Calculations with MACE at the MACE-MPA-0 level furnish the mean nearest-neighbour distance and Poisson's ratio of the 10 crystals of space group Pm collected in the following table. It should be borne in mind that the mean atomic mass follows from the formula rather than from the calculations.

```
crystal        mean nearest-neighbour distance (Å)  mean atomic mass (u)  Poisson's ratio
GaIn5Sb2As4                                  2.648                  98.9             0.32
TaNbMo2As8                                   2.595                  88.8             0.26
Mg4TeS3                                      2.517                  40.1             0.34
Co10Ag3Pd                                    2.491                  72.8             0.31
TiCo2PtSi4                                   2.345                  59.1             0.35
Ba2SrPb3O9                                   2.299                  75.2             0.39
La2LuYO6                                     2.289                  63.8             0.33
Mn2Cu4SiGeS8                                 2.261                  45.1             0.34
NaLiLa2Sn4O12                                2.128                  48.7             0.26
AlGaIn2O6                                    1.971                  42.2             0.31
```

No evident connection between the mean atomic mass and the Poisson's ratio emerges from these values.